The table lists the volume per atom and density of states near the Fermi level of 20 crystals that contain tantalum, calculated with r2SCAN in the unnamed code.

```
crystal     structure  volume per atom (Å³)  DOS within 0.2 eV of the Fermi level (states/eV per atom)
Ta2NbWMo2        Cmm2                16.712                                                       0.68
Ta2P3           P-6m2                16.920                                                       0.61
Ta2Si          I4/mcm                16.009                                                       0.50
TaSiC2           R-3m                 9.763                                                       0.24
TiTaAl6        P4/mmm                15.647                                                       0.26
TaSb2          I4/mcm                22.072                                                       0.56
Ta5W4Mo        P4/mmm                16.747                                                       0.70
Ta5NbC3          P31m                13.854                                                       0.24
Zr2TaMoSi4       Pmm2                16.839                                                       0.46
TaMo2SiC4        P3m1                12.517                                                       0.25
Ta3Rh           Pm-3n                16.955                                                       0.44
TaNbMo2          Cmmm                16.671                                                       0.66
Hf2TaN3         P-6m2                11.486                                                       0.58
TaWN2            Imm2                10.461                                                       0.35
TiTaNb2N4        P3m1                10.360                                                       0.27
Ti2TaSi2       P4/mbm                15.206                                                       0.41
TaW2CN2            Cm                10.442                                                       0.30
TaWMo            I4mm                16.393                                                       0.36
TiTa2W        Heusler                17.070                                                       1.40
Ta2WCN2            Pm                11.299                                                       0.13
```

Of all entries, the density of states near the Fermi level is highest for TiTa2W, at 1.40 states/eV per atom, and lowest for Ta2WCN2, at 0.13 states/eV per atom. Crystals with a larger volume per atom tend to have a higher density of states near the Fermi level as well.

The trend does not hold for TaWMo compared with Hf2TaN3. With a volume per atom of 16.393 Å³ against 11.486 Å³, TaWMo still has the lower density of states near the Fermi level, 0.36 states/eV per atom against 0.58 states/eV per atom. Zr2TaMoSi4 and TiTa2W are close in volume per atom, at 16.839 Å³ and 17.070 Å³, yet their density of states near the Fermi level differs markedly, 0.46 states/eV per atom for Zr2TaMoSi4 and 1.40 states/eV per atom for TiTa2W. Of the entries, 5 contain carbon. Their mean density of states near the Fermi level is 0.23 states/eV per atom, compared with 0.55 states/eV per atom for the remainder.